The following table contains 7 crystals of two elements. For each, the density of states near the Fermi level, basal-plane phonon-limited resistivity at 300 K, basal-plane product of resistivity and mean free path and basal-plane Drude plasma energy were computed with r2SCAN in the unnamed code.

| crystal | structure | DOS within 0.2 eV of the Fermi level (states/eV per atom) | basal-plane phonon-limited resistivity at 300 K (μΩ cm) | basal-plane product of resistivity and mean free path (×10⁻¹⁶ Ω m²) | basal-plane Drude plasma energy (eV) |
|---|---|---|---|---|---|
| NiCu2 | I4/mmm | 0.606 | 2.9 | 6.05 | 6.58 |
| Al3Ni2 | P-3m1 | 0.236 | 4.5 | 12.35 | 5.77 |
| VMo2 | I4/mmm | 0.483 | 4.7 | 8.07 | 7.21 |
| Pt3Rh | P4/mmm | 1.834 | 11.8 | 3.72 | 7.80 |
| In3Rh2 | P-3m1 | 0.616 | 13.8 | 9.27 | 5.80 |
| Zr3C2 | P-3m1 | 0.515 | 30.4 | 13.06 | 3.83 |
| RuB2 | P6_3/mmc | 0.342 | 92.6 | 34.52 | 2.10 |

Across the table, the density of states near the Fermi level tends to decrease as the basal-plane product of resistivity and mean free path increases, though not in every case. The tendency does not hold for In3Rh2 and NiCu2: with 9.27 ×10⁻¹⁶ Ω m² the basal-plane product of resistivity and mean free path of In3Rh2 is larger than the 6.05 ×10⁻¹⁶ Ω m² of NiCu2, while the density of states near the Fermi level of In3Rh2, 0.616 states/eV per atom, is higher than that of NiCu2, 0.606 states/eV per atom.